**Density of states near the Fermi level and work function of films that contain oxygen**

Below are calculated values of the density of states near the Fermi level and work function for 7 films that contain oxygen. The method throughout was LDA, run in GPAW 26.7.0.

```
crystal            crystal structure                     film  DOS within 0.2 eV of the Fermi level (states/eV per atom)  work function (eV)
Ti3Ir3Se2O10(100)                  –  10 Å, Se at the surface                                                       0.61               6.030
CoPdO2(11-20)                   R-3m                    5.6 Å                                                       0.69               5.046
Ba2IrO4(001)                       –  13 Å, Ba at the surface                                                       0.49               2.320
BaIrPbO4(001)                      –  13 Å, Pb at the surface                                                       0.54               4.260
BaSrIrO4(001)                      –  13 Å, Sr at the surface                                                       0.54               3.133
NiO(110)                           –   9 Å, Ni at the surface                                                       0.78               5.193
VWO4(010)                       Cmmm                    6.7 Å                                                       0.62               5.963
```

Taken across the table, the crystals with the higher density of states near the Fermi level mostly show the larger work function too. It does not hold for CoPdO2(11-20) against Ti3Ir3Se2O10(100): density of states near the Fermi level 0.69 states/eV per atom against 0.61 states/eV per atom, but work function 5.046 eV against 6.030 eV, so the work function of CoPdO2(11-20) is smaller. Mean density of states near the Fermi level: 0.52 states/eV per atom for the 3 crystals that contain barium, 0.68 states/eV per atom for all the others.